In this section we compare 8 crystals that contain nitrogen. With PBE in FLEUR MaX-R8.1, we calculate their band gap, effective electron mass and effective hole mass, which the table lists. For the geometry, we rely on a prior relaxation with PBEsol. Unlike the other columns, the mean atomic mass is not a calculated result but follows from the formula.

```
crystal             band gap (eV)  mean atomic mass (u)  electron mass (mₑ)  hole mass (mₑ)
Sc2AlInN4 (P4/mmm)          0.863                 35.97                0.29             0.3
InBN2 (R-3m)                0.497                 38.41                1.01             0.5
Li3N (P6_3/mmc)             1.262                  8.71                0.34             1.1
Al2Ga3InN6 (P31m)           2.142                 38.50                0.21             0.5
Ga2In3N5 (C2/m)             0.392                 55.39                0.22             0.6
Y2ScInN4 (R-3m)             0.830                 49.20                0.40             0.6
ScAl2N3 (P3m1)              2.953                 23.49                1.09             1.8
Y2ScGaN4 (P2/m)             0.512                 43.56                0.22             0.3
```

At 2.953 eV, the band gap of ScAl2N3 is the largest band gap in the table. The smallest band gap belongs to Ga2In3N5, with 0.392 eV. Crystals with a larger band gap tend to have a lower mean atomic mass. The trend breaks for Al2Ga3InN6 and Sc2AlInN4. Although the band gap of Al2Ga3InN6 is larger (2.142 eV, compared with 0.863 eV for Sc2AlInN4), the mean atomic mass of Al2Ga3InN6 is higher (38.50 u, compared with 35.97 u). If we split the table, the 3 crystals that contain aluminium reach a mean band gap of 1.986 eV, and the rest reach 0.699 eV.